Calculations with r2SCAN+D3(BJ) in VASP were carried out for 6 crystals of space group Fd-3m, and the resulting band gap, effective electron mass and lattice parameter a are tabulated below. Mean atomic masses are taken from the chemical formula and are not results of the calculations.

| crystal | band gap (eV) | electron mass (mₑ) | a (Å) | mean atomic mass (u) |
|---|---|---|---|---|
| In2Ge2O7 | 2.099 | 0.224 | 9.73 | 44.3 |
| Si3N4 | 4.064 | 0.383 | 7.71 | 20.0 |
| Bi2O3 | 2.954 | 0.533 | 11.18 | 93.2 |
| Sb2O3 | 3.399 | 0.563 | 11.06 | 58.3 |
| As2O3 | 4.540 | 1.306 | 10.91 | 39.6 |
| P2O3 | 4.553 | 2.724 | 10.96 | 22.0 |

Bi2O3 has the largest lattice parameter a of the table, 11.18 Å, and Si3N4 the smallest, 7.71 Å. Crystals with a higher mean atomic mass tend to have a larger lattice parameter a as well. In2Ge2O7 does not follow this tendency. Compared with P2O3, it has the higher mean atomic mass (44.3 u against 22.0 u), but the smaller lattice parameter a (9.73 Å against 10.96 Å). The series P2O3 10.96 Å, As2O3 10.91 Å, Sb2O3 11.06 Å, Bi2O3 11.18 Å follows one element down its group, yet the lattice parameter a does not move in one direction.